Calculated shear modulus, bulk modulus, mean nearest-neighbour distance and transverse speed of sound of 10 crystals of two elements are given below. Method: revPBE+D3(BJ). Program: CP2K.

```
crystal    structure  shear modulus (GPa)  bulk modulus (GPa)  mean nearest-neighbour distance (Å)  transverse speed of sound (km/s)
AlSb        wurtzite                30.42                58.0                                 2.64                               2.6
BN          wurtzite               404.38               385.4                                 1.55                              10.7
GaN         wurtzite               103.84               181.3                                 1.96                               4.2
ZnO         wurtzite                36.44               132.2                                 1.99                               2.6
AgSe3          Im-3m                25.93                82.4                                 2.73                               1.9
LuB2          P6/mmm               194.02               188.5                                 2.09                               4.4
MgO        rock salt               136.15               155.4                                 2.11                               6.2
InN         wurtzite                49.57               126.9                                 2.18                               2.7
AlN         wurtzite               126.07               204.7                                 1.87                               6.1
GaAs     zinc blende                46.38                71.5                                 2.45                               3.0
```

BN has the highest transverse speed of sound in the table (10.7 km/s), AgSe3 the lowest (1.9 km/s). In most cases, the higher the transverse speed of sound, the higher the shear modulus. One exception: MgO, with transverse speed of sound 6.2 km/s, has a shear modulus of 136.15 GPa, while LuB2, with transverse speed of sound 4.4 km/s, has 194.02 GPa. So MgO has the higher transverse speed of sound but its shear modulus is lower. Mean transverse speed of sound: 5.9 km/s for the 4 crystals that contain nitrogen, 3.5 km/s for the rest. The series BN 10.7 km/s, AlN 6.1 km/s, GaN 4.2 km/s, InN 2.7 km/s replaces one element by the next below it in its group. The transverse speed of sound falls at each step.